The table below lists the effective hole mass, minimum direct gap and effective electron mass of 9 crystals of three elements, all calculated with PBE+U in VASP 6.6.1. The atomic positions and cell shapes are relaxed beforehand with PBE.

```
crystal	hole mass (mₑ)	minimum direct gap (eV)	electron mass (mₑ)
YGaO3 (R3c)	2.829	3.5	0.439
Hf3GeO8 (Pmmm)	2.100	1.4	0.333
Ti3GeO8 (Pmmm)	2.045	1.6	0.535
Ta3SbO10 (Pmm2)	1.832	1.6	0.593
GeSn3O8 (Pmmm)	1.582	0.5	0.164
Mg3Zn2O5 (R-3m)	1.327	2.8	0.310
ScAlO3 (R-3c)	0.926	3.9	2.106
CuAgBr2 (R3m)	0.638	1.2	0.210
Be2Cd3S5 (R3m)	0.477	1.6	0.203
```

ScAlO3 has the largest minimum direct gap in the table, 3.9 eV, while GeSn3O8 has the smallest, 0.5 eV. Where the effective electron mass is larger, the minimum direct gap tends to be larger too. Compare Hf3GeO8 with Be2Cd3S5. The effective electron mass is larger for Hf3GeO8, 0.333 mₑ against 0.203 mₑ, and still the minimum direct gap of Hf3GeO8 is smaller: 1.4 eV against 1.6 eV. Another exception involves Ti3GeO8 and Mg3Zn2O5. The effective electron mass of Ti3GeO8 is larger, at 0.535 mₑ compared with 0.310 mₑ, but its minimum direct gap is smaller: 1.6 eV versus 2.8 eV. On average, the minimum direct gap comes to 1.2 eV for the 3 crystals that contain germanium and to 2.4 eV for the rest.